For 7 crystals of space group P31m, the table gives mean nearest-neighbour distance and Young's modulus as calculated with MACE-MPA-0 in MACE. Not all of these crystals need be makeable, and calculations of this kind cannot tell. Some exist only on paper.

```
crystal     mean nearest-neighbour distance (Å)  Young's modulus (GPa)
Cd2BiAsTe6                               2.8759                     18
Ga6Sb3As2P                               2.4926                     75
Al6Sb3AsP2                               2.4727                     81
Si9Ge2Sn                                 2.4056                    117
V5Mn5Si6                                 2.3945                    236
Si5SnC6                                  1.9206                    329
Li3AlGa2O6                               1.8138                    113
```

- In most cases, the crystals with the higher Young's modulus have the smaller mean nearest-neighbour distance.
- Compare V5Mn5Si6 with Li3AlGa2O6: Young's modulus 236 GPa against 113 GPa, mean nearest-neighbour distance 2.3945 Å against 1.8138 Å. The Young's modulus of V5Mn5Si6 is higher, and still its mean nearest-neighbour distance is larger.
- Cd2BiAsTe6 has the largest mean nearest-neighbour distance, 2.8759 Å, and Li3AlGa2O6 the smallest, 1.8138 Å.